Using VASP with OFR2, we calculated the band gap and volume per atom of 11 crystals that contain calcium. Here are the numbers. The mean atomic mass is not a calculated result. It follows directly from the formula.

<table>
<tr><th>crystal</th><th>mean atomic mass (u)</th><th>band gap (eV)</th><th>volume per atom (Å³)</th></tr>
<tr><td>Ba3CaRu2S9 (P-3m1)</td><td>63</td><td>0.00</td><td>22.785</td></tr>
<tr><td>Ca2Cu2AsP (P-6m2)</td><td>52</td><td>0.00</td><td>18.734</td></tr>
<tr><td>CaO (rock salt)</td><td>28</td><td>3.76</td><td>13.601</td></tr>
<tr><td>SrCaO2 (P4/mmm)</td><td>40</td><td>3.41</td><td>15.388</td></tr>
<tr><td>Sr2CaO3 (P-3m1)</td><td>44</td><td>3.37</td><td>15.801</td></tr>
<tr><td>Sr2CaTe3 (P-3m1)</td><td>100</td><td>1.81</td><td>34.561</td></tr>
<tr><td>SrCa3O4 (Pm-3m)</td><td>34</td><td>3.47</td><td>14.527</td></tr>
<tr><td>Sr2CaS3 (P-3m1)</td><td>52</td><td>2.49</td><td>25.289</td></tr>
<tr><td>Ca3GaO (Pm-3m)</td><td>41</td><td>0.00</td><td>21.300</td></tr>
<tr><td>Ba3CaRu2Se9 (P-3m1)</td><td>91</td><td>0.00</td><td>26.161</td></tr>
<tr><td>Ba3CaRu2O9 (P-3m1)</td><td>53</td><td>0.00</td><td>13.571</td></tr>
</table>

The band gap and the mean atomic mass mostly move in opposite directions here. A crystal with a larger band gap usually has a lower mean atomic mass. The trend does not hold for Sr2CaTe3 and Ca2Cu2AsP. The band gap is 1.81 eV for Sr2CaTe3 and 0.00 eV for Ca2Cu2AsP, while the mean atomic mass is 100 u for Sr2CaTe3, which is higher than the 52 u of Ca2Cu2AsP.

The same happens with Sr2CaS3 and Ca3GaO. The band gap of Sr2CaS3, at 2.49 eV, is larger than the 0.00 eV of Ca3GaO, but the mean atomic mass of Sr2CaS3 is higher, at 52 u against 41 u. If we take only the 3 crystals that contain ruthenium, the mean band gap is 0.00 eV. For the rest it is 2.29 eV. One limit to keep in mind: calculations of this kind do not show whether a crystal can be made, and some of these exist only on paper.